This table holds the work function and maximum atomic spin moment of 13 films that contain chromium. All values were computed in VASP at the LDA level. These values rest on structures relaxed earlier with PBEsol.

| crystal | crystal structure | film | work function (eV) | max. spin moment of an atom (μB) |
|---|---|---|---|---|
| Ta6Cr4C5(11-20) | – | 8 Å, Cr at the surface | 4.468 | 1.2 |
| TiCrN2(110) | P4/mmm | 8.3 Å | 3.712 | 2.3 |
| CrCo2Si(110) | Heusler | 7.9 Å | 5.043 | 2.4 |
| Ti2Cr2Sb3P(10-10) | – | 14 Å, P at the surface | 4.773 | 2.5 |
| CrPtTe2(11-20) | P-3m1 | 4.2 Å | 4.645 | 2.6 |
| Ti2Cr2Sb3As(10-10) | – | 14 Å, As at the surface | 4.842 | 2.7 |
| TiCrSb2(10-10) | P-3m1 | 14.0 Å | 4.922 | 2.7 |
| Ti2Cr2BiSb3(10-10) | – | 14 Å, Bi at the surface | 4.788 | 2.8 |
| Cr2SbTe(11-20) | P-6m2 | 4.0 Å | 4.757 | 3.0 |
| CrTe(11-20) | NiAs type | 10.1 Å | 4.442 | 3.4 |
| CrSn2(0001) | P6_422 | 5.0 Å | 4.333 | 3.4 |
| TiCrSe2(11-20) | P-3m1 | 5.4 Å | 4.425 | 3.5 |
| ZnCrTe2(11-20) | R-3m | 3.9 Å | 4.656 | 3.6 |

Knowing the work function of a crystal in this set says little about its maximum atomic spin moment. The work function is almost equal for CrPtTe2(11-20) (4.645 eV) and ZnCrTe2(11-20) (4.656 eV), but the maximum atomic spin moment is 2.6 μB for the first and 3.6 μB for the second. The maximum atomic spin moment ranges from 1.2 μB for Ta6Cr4C5(11-20) up to 3.6 μB for ZnCrTe2(11-20).